Calculations with r2SCAN+D4, carried out in VASP, give the Fermi velocities of the 6 crystals of four elements listed below. Structural relaxation had already been done with PBE+D3(BJ), and the calculations use those structures. Unlike the other columns, the mean atomic mass is not calculated but follows directly from the formula.

| crystal | mean Fermi velocity (×10⁵ m/s) | mean atomic mass (u) |
|---|---|---|
| AlAuNCl (R3m) | 2.095 | 68.35 |
| AlAuSeO (Pmm2) | 6.005 | 79.73 |
| InBiNF (P3m1) | 11.220 | 89.20 |
| AuSbSeS (R3m) | 4.229 | 107.44 |
| AuBiNF (P3m1) | 6.371 | 109.74 |
| AuBiSeS (R3m) | 4.117 | 129.25 |

- Among these crystals, the highest Fermi velocity belongs to InBiNF (11.220 ×10⁵ m/s) and the lowest Fermi velocity to AlAuNCl (2.095 ×10⁵ m/s).
- Here, Fermi velocity and mean atomic mass vary without any clear connection between them.
- The 3 crystals that contain bismuth have a mean Fermi velocity of 7.236 ×10⁵ m/s, the others one of 4.110 ×10⁵ m/s.